Listed below are the distance to the site's neighbours and change in volume per atom of 6 point defects in crystals that contain tellurium, as obtained from calculations at the GFN1-xTB level with tblite 0.8.0.

| crystal | crystal structure | defect | mean distance to neighbours (Å) | change in volume (%) |
|---|---|---|---|---|
| Mo4TeSe4S3 | Cm | As-doped, cell of 24 atoms | 2.605 | -2.91 |
| CdPb3Te4 | R-3m | Cu-doped, cell of 32 atoms | 2.897 | -2.59 |
| WMo3TeSe7 | Cm | S-doped, cell of 24 atoms | 2.464 | -0.81 |
| BeTe | wurtzite | 5.56% Bi | 2.479 | 0.59 |
| Be4Te3Se | P-43m | Bi-doped, cell of 32 atoms | 2.468 | 0.65 |
| Mo4TeSe5S2 | P3m1 | 6.67% Cl | 2.906 | 0.69 |

Of all entries, Mo4TeSe5S2 with 6.67% Cl has the largest distance to the site's neighbours and S-doped WMo3TeSe7 the smallest distance to the site's neighbours, at 2.906 Å and 2.464 Å respectively. No consistent tendency in the distance to the site's neighbours can be read from the change in volume per atom for this set of crystals.